Surface energy, mean nearest-neighbour distance and work function computed for films with (110) faces

We calculated the surface energy, mean nearest-neighbour distance and work function of 8 films with (110) faces with PBE, using Quantum ESPRESSO 7.5. The results are listed below.

```json
[
  {"crystal": "Sn(110)", "crystal structure": "I4_1/amd", "film": "6.3 Å", "surface energy (J/m²)": 0.579, "mean nearest-neighbour distance (Å)": 3.0227, "work function (eV)": 4.04},
  {"crystal": "AuSn4(110)", "crystal structure": "Ccce", "film": "5.8 Å", "surface energy (J/m²)": 0.337, "mean nearest-neighbour distance (Å)": 2.8163, "work function (eV)": 4.19},
  {"crystal": "Nb(110)", "crystal structure": "bcc", "film": "7.0 Å", "surface energy (J/m²)": 2.113, "mean nearest-neighbour distance (Å)": 2.8133, "work function (eV)": 4.60},
  {"crystal": "AlPt(110)", "crystal structure": "CsCl type", "film": "6.6 Å", "surface energy (J/m²)": 0.988, "mean nearest-neighbour distance (Å)": 2.6215, "work function (eV)": 4.70},
  {"crystal": "AlNi(110)", "crystal structure": "CsCl type", "film": "16.4 Å", "surface energy (J/m²)": 1.591, "mean nearest-neighbour distance (Å)": 2.4791, "work function (eV)": 4.77},
  {"crystal": "Nb6C5(110)", "crystal structure": "C2/m", "film": "9.1 Å", "surface energy (J/m²)": 2.710, "mean nearest-neighbour distance (Å)": 2.0922, "work function (eV)": 3.34},
  {"crystal": "NbC(110)", "crystal structure": "zinc blende", "film": "6.8 Å", "surface energy (J/m²)": 1.904, "mean nearest-neighbour distance (Å)": 2.0339, "work function (eV)": 3.93},
  {"crystal": "CaB6(110)", "crystal structure": "Pm-3m", "film": "8.8 Å", "surface energy (J/m²)": 2.951, "mean nearest-neighbour distance (Å)": 1.8516, "work function (eV)": 5.08}
]
```

CaB6(110) has the highest surface energy in the table, 2.951 J/m², and AuSn4(110) has the lowest surface energy, 0.337 J/m². Crystals with a higher surface energy mostly have a smaller mean nearest-neighbour distance.

Nb(110) and AlNi(110) run counter to this tendency. The surface energy of Nb(110) (2.113 J/m²) exceeds that of AlNi(110) (1.591 J/m²), whereas the mean nearest-neighbour distance of Nb(110) (2.8133 Å) is larger than that of AlNi(110) (2.4791 Å). The 3 crystals that contain niobium have a mean surface energy of 2.242 J/m², the others a mean of 1.289 J/m².